For each of 10 crystals of three elements, the longitudinal speed of sound, Grüneisen parameter and linear thermal expansion coefficient at 300 K were calculated with PET-OMAD-S using UPET and are given in the table below.

| crystal | longitudinal speed of sound (km/s) | Grüneisen parameter at 300 K | linear thermal expansion at 300 K (×10⁻⁶/K) |
|---|---|---|---|
| Al4RuOs (Cmmm) | 6.34 | 1.7 | 8 |
| Be2AlRh3 (P-3m1) | 6.20 | 1.8 | 10 |
| CdSnSe2 (R-3m) | 3.68 | 2.2 | 21 |
| Ti3Ru4Si (Im-3m) | 6.71 | 1.8 | 7 |
| Ca2TeS (P4/mmm) | 4.87 | 2.2 | 23 |
| Y2PS (P4/mmm) | 5.90 | 1.3 | 8 |
| YRh3C (Pm-3m) | 5.66 | 2.0 | 8 |
| ZrSiS (P4/nmm) | 6.93 | 1.3 | 8 |
| Al3RhRu2 (P-3m1) | 6.51 | 1.8 | 8 |
| K2PdBr4 (P4/mmm) | 2.40 | 1.4 | 49 |

As a rule, the longitudinal speed of sound is lower for the crystals whose linear thermal expansion coefficient at 300 K is larger. The tendency does not hold for Be2AlRh3 and YRh3C. Although Be2AlRh3 has the larger linear thermal expansion coefficient at 300 K, 10 ×10⁻⁶/K against 8 ×10⁻⁶/K, its longitudinal speed of sound of 6.20 km/s is higher than the 5.66 km/s of YRh3C. For the 3 crystals that contain ruthenium, the mean longitudinal speed of sound is 6.52 km/s, compared with 5.09 km/s for the others. The longitudinal speed of sound ranges from 2.40 km/s for K2PdBr4 to 6.93 km/s for ZrSiS.